# Computed Drude plasma energy and density of states near the Fermi level across crystals of three elements

We report the Drude plasma energy and density of states near the Fermi level of 13 crystals of three elements, calculated at the r2SCAN level with the unnamed code.

| crystal | structure | Drude plasma energy (eV) | DOS within 0.2 eV of the Fermi level (states/eV per atom) |
|---|---|---|---|
| Y3ScO | Pm-3m | 3.541 | 1.2 |
| TiMoSi | Fmmm | 3.578 | 0.8 |
| Hf2TiC3 | P-3m1 | 3.723 | 0.1 |
| In2Ni3Pd | P-6m2 | 3.758 | 0.8 |
| Hf2CN | R3m | 4.255 | 0.3 |
| Ti3Cu2W | P4/mmm | 4.277 | 1.2 |
| Sc2PC2 | I4/mmm | 4.556 | 0.3 |
| AuSnSb | Pmn2_1 | 4.692 | 0.4 |
| Ti2CuW | P4/mmm | 4.724 | 0.9 |
| BaCuGe3 | I4mm | 4.895 | 0.2 |
| WGeC2 | P-4m2 | 5.872 | 0.5 |
| Al2CoAu | Heusler | 5.992 | 0.6 |
| TaNbN2 | P4/mmm | 10.207 | 0.5 |

In this set, density of states near the Fermi level and Drude plasma energy appear unrelated. Across the set, Drude plasma energy spans 3.541 eV (Y3ScO) to 10.207 eV (TaNbN2).